# Calculated electronic permittivity and birefringence for crystals that contain oxygen

For 10 crystals that contain oxygen, electronic permittivity and birefringence were calculated with PBEsol in VASP and are given in the table.

| crystal | electronic relative permittivity | birefringence, extraordinary less ordinary index |
|---|---|---|
| Ca3ZrTi2O9 (P-3m1) | 5.5 | −0.020 |
| Hf3SnO8 (P-43m) | 5.1 | 0.000 |
| Ca2TiSnO6 (R3) | 4.4 | −0.188 |
| ZnO2 (Pa-3) | 4.2 | 0.000 |
| ScZnAlO4 (R3m) | 4.2 | −0.007 |
| MgHfO3 (R3c) | 4.1 | −0.023 |
| Ba3GeO5 (I4/mcm) | 4.0 | −0.004 |
| LaOF (R-3m) | 3.7 | −0.082 |
| Rb2O (antifluorite) | 3.6 | 0.000 |
| TiGeO4 (F-43m) | 2.6 | 0.000 |

Sorting by birefringence gave no clear order in electronic permittivity. Of the crystals listed, Ca3ZrTi2O9 had the highest electronic permittivity, 5.5, and TiGeO4 the lowest electronic permittivity, 2.6.